# Computed minimum direct gaps for crystals that contain nitrogen

For 10 crystals that contain nitrogen, the table gives the minimum direct gaps obtained from HSEsol calculations in the unnamed code. All calculations start from structures previously relaxed with PBE. Mean atomic masses in the table follow directly from the formulas and are not results of the calculations.

```json
[
  {"crystal": "AgNO3 (R-3c)", "mean atomic mass (u)": 34.0, "minimum direct gap (eV)": 3.5},
  {"crystal": "GaAlN2 (Cm)", "mean atomic mass (u)": 31.2, "minimum direct gap (eV)": 4.0},
  {"crystal": "AlGa4N5 (I-4m2)", "mean atomic mass (u)": 37.6, "minimum direct gap (eV)": 3.1},
  {"crystal": "AlGaIn2N4 (P3m1)", "mean atomic mass (u)": 47.8, "minimum direct gap (eV)": 1.5},
  {"crystal": "Hf5GeN8 (Pm)", "mean atomic mass (u)": 76.9, "minimum direct gap (eV)": 2.4},
  {"crystal": "GaN (zinc blende)", "mean atomic mass (u)": 41.9, "minimum direct gap (eV)": 2.7},
  {"crystal": "Sc3InN4 (I4/mmm)", "mean atomic mass (u)": 38.2, "minimum direct gap (eV)": 1.7},
  {"crystal": "YSc3GaN5 (R3m)", "mean atomic mass (u)": 36.4, "minimum direct gap (eV)": 2.3},
  {"crystal": "Al3In2N5 (R-3m)", "mean atomic mass (u)": 38.1, "minimum direct gap (eV)": 3.3},
  {"crystal": "NaNO3 (R-3c)", "mean atomic mass (u)": 17.0, "minimum direct gap (eV)": 5.3}
]
```

The minimum direct gap ranges from 1.5 eV for AlGaIn2N4 to 5.3 eV for NaNO3. The mean atomic mass and the minimum direct gap tend to move in opposite directions: crystals with a higher mean atomic mass mostly show a smaller minimum direct gap. An exception is Hf5GeN8 against Sc3InN4: Hf5GeN8 has the higher mean atomic mass of the two (76.9 u against 38.2 u), yet its minimum direct gap of 2.4 eV is larger than that of Sc3InN4 (1.7 eV). Another exception is GaN compared with YSc3GaN5. Although the mean atomic mass of GaN is higher (41.9 u versus 36.4 u), its minimum direct gap (2.7 eV) is larger than that of YSc3GaN5 (2.3 eV). Sc3InN4 and Al3In2N5 have nearly the same mean atomic mass (38.2 u and 38.1 u) but clearly different minimum direct gaps: 1.7 eV and 3.3 eV. Of the entries, 3 contain indium, and their mean minimum direct gap is 2.2 eV, compared with 3.3 eV for the remaining crystals.